Here we collect calculated values of the minimum optical phonon frequency and elastic constant C44 for 9 crystals of two elements. Every value comes from LDA calculations run in SIESTA.

```
crystal,min. optical phonon at Γ (cm⁻¹),C44 (GPa)
MoN (WC type),520.94,143.28
Mg3P (Cu3Au type),97.70,25.81
NiRu (P4/mmm),183.46,204.88
TaN (NiAs type),126.12,245.21
Bi2Se3 (R-3m),48.51,40.28
SnS (WC type),-84.89,25.44
Al3Co2 (P-3m1),207.68,86.46
AlN (wurtzite),238.93,115.82
SnS2 (Fd-3m),52.05,35.82
```

For the minimum optical phonon frequency, the extremes are MoN (520.94 cm⁻¹) and SnS (-84.89 cm⁻¹), the former being the highest and the latter the lowest. There is a tendency, rather than a strict rule, for a higher elastic constant C44 to accompany a higher minimum optical phonon frequency. Compare TaN with AlN. The elastic constant C44 is 245.21 GPa for TaN and 115.82 GPa for AlN, so TaN has the higher elastic constant C44, but its minimum optical phonon frequency is lower: 126.12 cm⁻¹ against 238.93 cm⁻¹. The tendency fails too for Bi2Se3 relative to Mg3P. The elastic constant C44 of Bi2Se3 is higher (40.28 GPa and 25.81 GPa respectively), but its minimum optical phonon frequency is lower (48.51 cm⁻¹ and 97.70 cm⁻¹ respectively). If we separate out the 3 crystals that contain nitrogen, their mean minimum optical phonon frequency comes to 295.33 cm⁻¹, compared with 84.09 cm⁻¹ for the rest.

The phonon frequencies are listed below. Bear in mind that a negative value represents an imaginary frequency, so a structure with one is not stable in this form.